**Maximum atomic spin moments of crystals of three elements**

For 13 crystals of three elements, the table gives the maximum atomic spin moments as calculated with revTPSS using VASP. Relaxation of the crystal structures was done first, with r2SCAN. The mean atomic mass is not a calculated result but follows from the formula.

```
crystal	structure	max. spin moment of an atom (μB)	mean atomic mass (u)
MnFeSb	P-62m	3.4	77.51
HfVO4	P-4m2	1.0	48.90
NiSb2O6	P-31m	1.7	44.25
VSiO4	I4_1md	1.0	23.84
VCdO3	Cmmm	1.0	42.27
CaRhO3	Cmcm	0.6	38.20
RbCoF3	P4/mmm	2.7	40.28
RbCr5S8	C2/m	3.0	42.99
VCdO3	Pnma	1.0	42.27
Na4FeO3	Cc	3.4	24.48
FePO4	Cmcm	4.1	25.14
NiCO3	R-3c	1.6	23.74
Co2NiPt	Pmmm	1.8	92.91
```

The mean atomic mass does not follow the maximum atomic spin moment in any clear way here. Crystals that contain iron, 3 in number, average 3.6 μB in maximum atomic spin moment. The remaining ones average 1.5 μB. The largest maximum atomic spin moment is found for FePO4 and the smallest for CaRhO3, with 4.1 μB and 0.6 μB.